Unnamed-code calculations at the PBEsol level gave the Poisson's ratio and lattice parameter c of 7 crystals of space group Pmm2 shown in the table.

| crystal | Poisson's ratio | c (Å) |
|---|---|---|
| Ti3TaSi4 | 0.2554 | 4.96 |
| Ti3NbSi4 | 0.2598 | 4.95 |
| Ti3MoSi4 | 0.2864 | 4.80 |
| TiTaMo2Si4 | 0.2916 | 5.14 |
| In2SbAs | 0.2954 | 6.27 |
| TiTaW2Si4 | 0.3014 | 5.15 |
| Ti3WSi4 | 0.3276 | 4.83 |

Comparing the Poisson's ratio with the lattice parameter c for these crystals gives no clear relation.